## Table of crystals of space group Amm2 with Fermi velocities

Below are 15 crystals of space group Amm2. Their Fermi velocities were calculated with PBEsol. The program was GPAW. The column with the mean atomic mass needs no calculation. The formula determines it.

| crystal | mean Fermi velocity (×10⁵ m/s) | mean atomic mass (u) |
|---|---|---|
| AlInBi2 | 9.66 | 139.94 |
| Au2BrCl | 3.67 | 127.32 |
| NbMnC2 | 3.56 | 42.97 |
| TaMnC2 | 3.38 | 64.98 |
| CdSnSbCl | 7.45 | 97.08 |
| Ca2GaAg | 4.13 | 64.44 |
| MnCrC2 | 3.66 | 32.74 |
| BaZrSi2 | 3.22 | 71.18 |
| CuPS2 | 5.32 | 39.66 |
| FePtB2 | 3.30 | 68.14 |
| Ca2InAg | 3.91 | 75.71 |
| Zr2GaBi | 3.64 | 115.29 |
| YNbPt2 | 3.08 | 142.99 |
| Ca2GaSb | 3.46 | 67.91 |
| Zr2GaSb | 3.96 | 93.48 |

There is no clear link between the Fermi velocity and the mean atomic mass in this set.